Results for crystals that contain tin: effective electron mass, minimum direct gap and effective hole mass

We have now completed rSCAN calculations in VASP 6.6.1 for 8 crystals that contain tin, and the table below gives the resulting effective electron mass, minimum direct gap and effective hole mass for each of them. Before these calculations, the crystal structures had been relaxed with PBE.

| crystal | structure | electron mass (mₑ) | minimum direct gap (eV) | hole mass (mₑ) |
|---|---|---|---|---|
| SnC | R3m | 0.08 | 0.91 | 0.199 |
| Pt2Sn2SeS7 | Cm | 0.45 | 1.34 | 0.754 |
| Si2SnC3 | Imm2 | 0.29 | 1.49 | 0.574 |
| Si2GeSnO8 | Pm | 0.33 | 2.66 | 1.443 |
| BaSr2Ti2SnO9 | P3m1 | 1.35 | 2.88 | 1.167 |
| SnSiO4 | P6_3 | 0.59 | 3.55 | 3.008 |
| Mg2GeSnO6 | R3 | 0.32 | 3.71 | 1.931 |
| HfSnO4 | P2/c | 0.44 | 3.87 | 2.109 |

On the whole, crystals with a larger effective hole mass also tend to have a larger minimum direct gap, although the trend is not without exceptions. Against this trend, Pt2Sn2SeS7 combines a larger effective hole mass than Si2SnC3 (0.754 mₑ versus 0.574 mₑ) with a minimum direct gap that is smaller (1.34 eV versus 1.49 eV).